# Crystals of space group P4/mmm that contain oxygen: minimum optical phonon frequency, maximum zone-centre phonon frequency without LO shift and mean nearest-neighbour distance

Using SevenNet-0 as implemented in SevenNet, the minimum optical phonon frequency, maximum zone-centre phonon frequency without LO shift and mean nearest-neighbour distance were calculated for 8 crystals of space group P4/mmm that contain oxygen. The results are shown below.

\begin{tabular}{lrrr}
\hline
crystal & min. optical phonon at Γ (cm⁻¹) & max. phonon at Γ, no LO shift (cm⁻¹) & mean nearest-neighbour distance (Å) \\
\hline
NbInSn2O6 & -270.1 & 710.09 & 2.18 \\
La2TiBiO6 & -269.1 & 700.23 & 2.17 \\
Ba3Ti2RuO9 & -209.5 & 585.44 & 2.18 \\
SrCaSn2O6 & -121.8 & 746.54 & 2.21 \\
La2ScAlO6 & -104.2 & 726.37 & 2.09 \\
NaPbO2 & -100.7 & 368.36 & 2.28 \\
Ba2SrHf3O9 & 29.0 & 769.00 & 2.26 \\
SrCaV2O6 & 51.6 & 562.83 & 2.08 \\
\hline
\end{tabular}

Comparing the maximum zone-centre phonon frequency without LO shift and the mean nearest-neighbour distance column, we find no clear trend between them. The mean nearest-neighbour distance ranges from 2.08 Å for SrCaV2O6 up to 2.28 Å for NaPbO2. Look at the phonon frequencies listed in the table. Any value printed with a minus sign is really an imaginary frequency, and its presence means the structure is not stable in the form given.